# Calculated values of electron affinity, minimum direct gap and ionisation energy for films with (11-20) faces

Using VASP 6.6.1 with LDA, I obtained the electron affinity, minimum direct gap and ionisation energy of 8 films with (11-20) faces, listed in the table below. All calculations used structures that had previously been relaxed with PBEsol.

```
crystal	crystal structure	film	electron affinity (eV)	minimum direct gap (eV)	ionisation energy (eV)
GeSe(11-20)	R3m	21.5 Å	4.481	0.4	4.9
GeSnPbC(11-20)	P3m1	8.1 Å	4.344	0.5	4.7
GeSn(11-20)	P3m1	6.5 Å, H-capped	4.015	1.0	4.8
GeSnSeS(11-20)	R3m	4.0 Å	4.005	1.4	5.0
CdHgTeSe(11-20)	P3m1	6.7 Å	4.496	1.2	5.7
AlCuO2(11-20)	P6_3/mmc	7.1 Å	3.500	1.6	5.1
LiAgCl2(11-20)	R3m	4.0 Å	3.364	3.3	6.6
NaBiS2(11-20)	R-3m	4.0 Å	2.849	2.5	5.1
```

In general, the ionisation energy is higher where the minimum direct gap is larger, though not in every case. For AlCuO2(11-20) and CdHgTeSe(11-20), the trend is reversed: AlCuO2(11-20) has the larger minimum direct gap of the two (1.6 eV and 1.2 eV), but the ionisation energy of AlCuO2(11-20) (5.1 eV) is lower than that of CdHgTeSe(11-20) (5.7 eV).

The 4 crystals that contain germanium have a mean ionisation energy of 4.8 eV, compared with 5.6 eV for the others. The ionisation energy ranges from 4.7 eV for GeSnPbC(11-20) to 6.6 eV for LiAgCl2(11-20).